Table of change in volume per atom, distance to the site's neighbours and substitution energy for tellurium-doped crystals

For 20 tellurium-doped crystals I computed the change in volume per atom, distance to the site's neighbours and substitution energy using r2SCAN as implemented in VASP 6.6.1. The values are collected below.

| crystal | crystal structure | defect | change in volume (%) | mean distance to neighbours (Å) | substitution energy (eV) |
|---|---|---|---|---|---|
| La2CuO4 | I4/mmm | Te-doped, cell of 35 atoms | 2.456 | 2.168 | 0.3 |
| AlN | zinc blende | Te-doped, cell of 54 atoms | 2.559 | 2.201 | 9.9 |
| CuI | zinc blende | Te-doped, cell of 32 atoms | -0.114 | 2.485 | 0.6 |
| VTl3Se4 | I-43m | Te-doped, cell of 32 atoms | 1.165 | 2.517 | 0.6 |
| Al3AsPN | P3m1 | Te-doped, cell of 24 atoms | 3.658 | 2.603 | 1.8 |
| Zn2PBr | P3m1 | Te-doped, cell of 36 atoms | 2.392 | 2.623 | 0.6 |
| PdSe2 | Pa-3 | Te-doped, cell of 24 atoms | 1.522 | 2.643 | 0.1 |
| CdZnS2 | P3m1 | Te-doped, cell of 36 atoms | 2.156 | 2.660 | 0.7 |
| ZnSnAs2 | R3m | Te-doped, cell of 28 atoms | 2.621 | 2.729 | 0.1 |
| CdSiP2 | I-42d | Te-doped, cell of 32 atoms | 2.160 | 2.734 | 1.6 |
| MgSe | wurtzite | Te-doped, cell of 36 atoms | 1.437 | 2.745 | 1.0 |
| CdGeP2 | I-42d | Te-doped, cell of 32 atoms | 2.827 | 2.752 | 1.1 |
| MgHgSe2 | R3m | Te-doped, cell of 28 atoms | 1.653 | 2.778 | 0.6 |
| Hf2S | P6_3/mmc | Te-doped, cell of 24 atoms | 2.825 | 2.781 | 2.9 |
| In8As5N3 | I-4m2 | Te-doped, cell of 32 atoms | 1.853 | 2.784 | -0.1 |
| Al2In3As5 | Cm | Te-doped, cell of 30 atoms | 2.726 | 2.838 | 1.1 |
| In4SbAsP2 | P-42m | Te-doped, cell of 32 atoms | 0.882 | 2.894 | 0.2 |
| In2SbAs | P-4m2 | Te-doped, cell of 32 atoms | 2.319 | 2.957 | 0.3 |
| Hf4CoIr3Sb4 | P-43m | Te-doped, cell of 24 atoms | 0.331 | 2.967 | 1.4 |
| YSe | rock salt | Te-doped, cell of 32 atoms | 1.498 | 3.029 | 1.2 |

As far as I can tell, the distance to the site's neighbours and the change in volume per atom vary independently in this table. In this set the distance to the site's neighbours is smallest for Te-doped La2CuO4 (2.168 Å) and largest for Te-doped YSe (3.029 Å). Te-doped In2SbAs and Te-doped Hf4CoIr3Sb4 are almost equal in distance to the site's neighbours, at 2.957 Å and 2.967 Å. Their changes in volume per atom, 2.319 % and 0.331 %, are not. Mean distance to the site's neighbours: 2.939 Å over the 3 crystals that contain antimony, 2.651 Å over the rest. All defects here are neutral. Their energies refer to exchanging atoms with the pure elements.